## Table of maximum atomic spin moment and band gap, crystals that contain fluorine

Scope: 15 crystals that contain fluorine. Quantities: maximum atomic spin moment and band gap. All were calculated with HSE06 in VASP 6.6.1. Before these calculations, the structures were relaxed with PBEsol.

| crystal | structure | max. spin moment of an atom (μB) | band gap (eV) |
|---|---|---|---|
| InCoF4 | P-43m | 2.66 | 0.0 |
| KVAgF6 | F-43m | 1.02 | 0.8 |
| KCrF3 | I4/mcm | 3.72 | 1.0 |
| Gd2CF2 | P-3m1 | 6.87 | 1.4 |
| BaMnAsF | P4/nmm | 4.17 | 1.8 |
| TiF2 | fluorite | 1.78 | 2.8 |
| KMnTlF4 | I4mm | 4.63 | 3.3 |
| Na2MnF4 | I4/mmm | 4.59 | 3.8 |
| Cs2MnH5F | I4mm | 3.18 | 4.0 |
| RbKMnF4 | I4mm | 4.63 | 4.1 |
| CsKMnF4 | I4mm | 4.63 | 4.3 |
| Rb2MnF4 | I4/mmm | 4.62 | 5.0 |
| KNiF3 | cubic perovskite | 1.82 | 5.2 |
| CsRbKCrF6 | F-43m | 2.86 | 6.0 |
| NaNiF3 | Cmcm | 1.79 | 6.1 |

There is no clear trend between the band gap and the maximum atomic spin moment here. For crystals that contain rubidium (3 of them), the average band gap is 5.0 eV. For the others it is 2.9 eV. NaNiF3 has the largest band gap in the table, at 6.1 eV. InCoF4 has the smallest, at 0.0 eV.